Calculations with PBE in Quantum ESPRESSO 7.5 were carried out for 8 films with (10-10) faces, and the resulting density of states near the Fermi level and work function are collected in the table. Geometries were taken from a previous relaxation with PBEsol.

```
crystal,crystal structure,film,DOS within 0.2 eV of the Fermi level (states/eV per atom),work function (eV)
ZrTi2(10-10),P6/mmm,8.1 Å,1.704,3.5
Tc(10-10),hcp,4.7 Å,1.175,4.5
ZrTaN2(10-10),P-3m1,10.4 Å,0.466,4.0
LiTiS2(10-10),P-3m1,14.7 Å,0.515,4.6
ZrN(10-10),NiAs type,11.0 Å,0.368,3.9
Ti3Nb(10-10),–,"10 Å, Nb at the surface",1.690,4.7
SiC(10-10),NiAs type,9.9 Å,0.435,6.0
VMoN2(10-10),P-3m1,9.6 Å,0.502,4.3
```

In terms of work function, SiC(10-10) comes out on top with 6.0 eV, and ZrTi2(10-10) at the bottom with 3.5 eV. No consistent tendency linking work function to density of states near the Fermi level can be made out from these data. The 3 crystals that contain zirconium have a mean work function of 3.8 eV. For the remaining crystals it is 4.8 eV.